Crystals that contain zirconium and their mean nearest-neighbour distance and formation energy

We consider 20 crystals that contain zirconium. Their mean nearest-neighbour distance and formation energy were calculated with the unnamed code at the r2SCAN+rVV10 level and are listed below. The column with the mean atomic mass requires no calculation, since it is determined by the formula alone.

```
crystal       structure  mean nearest-neighbour distance (Å)  formation energy (eV/atom)  mean atomic mass (u)
ZrPtGe2          P4/nmm                               2.6904                     -0.6816                107.89
ZrWGe2            P-6m2                               2.5654                      0.0058                105.08
Zr2Hf3Se10        P-3m1                               2.6780                     -1.5564                100.51
ZrAg             P4/nmm                               2.8931                     -0.1340                 99.55
ZrHfSe6             P-1                               2.5340                     -1.2100                 92.94
ZrPdSi2Ge2           C2                               2.6417                     -0.1572                 66.51
ZrTiPb2O6          P4mm                               2.0360                     -2.6842                 64.95
ZrTiPb2O6         Fm-3m                               2.1458                     -2.6565                 64.95
Zr2TaS6            C2/m                               2.5034                     -1.6425                 61.75
Sr2ZrPbO6          P4mm                               2.1998                     -2.7482                 56.97
ZrSnS4            P-3m1                               2.5687                     -1.2388                 56.36
LaLuZr2O7          Imma                               2.1327                     -3.8060                 55.30
ZrMo2CN2           Imm2                               2.1403                     -0.7202                 53.86
KZr2BiO6          I-42m                               2.1923                     -2.8428                 52.65
ZrC         zinc blende                               2.1991                     -0.4340                 51.62
ZrC           NiAs type                               2.3503                     -0.8787                 51.62
ZrO2             rutile                               2.0985                     -3.7339                 41.07
ZrO2           fluorite                               2.1991                     -3.7622                 41.07
Sr2ZrTiO6          I4/m                               2.1011                     -3.5818                 41.03
ZrTiO4             Pmma                               1.9811                     -3.5287                 33.85
```

A tendency can be seen in the table: a larger mean nearest-neighbour distance mostly comes with a higher formation energy. Not every pair follows this pattern. For Zr2Hf3Se10 the mean nearest-neighbour distance is 2.6780 Å and for ZrC (zinc blende) it is 2.1991 Å, so Zr2Hf3Se10 has the larger mean nearest-neighbour distance, yet the formation energy of Zr2Hf3Se10, -1.5564 eV/atom, is lower than the -0.4340 eV/atom of ZrC (zinc blende). The formation energy ranges from -3.8060 eV/atom for LaLuZr2O7 to 0.0058 eV/atom for ZrWGe2.